# Table of maximum atomic spin moment and volume per atom for crystals that contain aluminium

The table lists maximum atomic spin moment and volume per atom for 8 crystals that contain aluminium. All values are calculated with PBEsol in VASP 6.6.1.

```
crystal                max. spin moment of an atom (μB)  volume per atom (Å³)
ZnAlFe2Co4 (P4/mmm)                                2.69                  11.1
AlNiBi2O6 (R3)                                     0.76                  11.2
La2AlFeO6 (C2/m)                                   3.96                  11.4
LaTiAl2O6 (P-3m1)                                  0.88                  11.5
AlCoCu (Imma)                                      0.94                  12.2
AlFe2Rh (P4/mmm)                                   2.07                  12.2
MnAlSi (P4/nmm)                                    1.59                  13.7
AlCoPt (half-Heusler)                              1.66                  15.8
```

Volume per atom and maximum atomic spin moment show no clear relation in this table. AlCoPt has the largest volume per atom (15.8 Å³), and ZnAlFe2Co4 has the smallest volume per atom (11.1 Å³).

For La2AlFeO6 and LaTiAl2O6, volume per atom is nearly equal at 11.4 Å³ and 11.5 Å³, yet maximum atomic spin moment is 3.96 μB and 0.88 μB. The 3 crystals that contain oxygen have a mean volume per atom of 11.4 Å³, the others 13.0 Å³.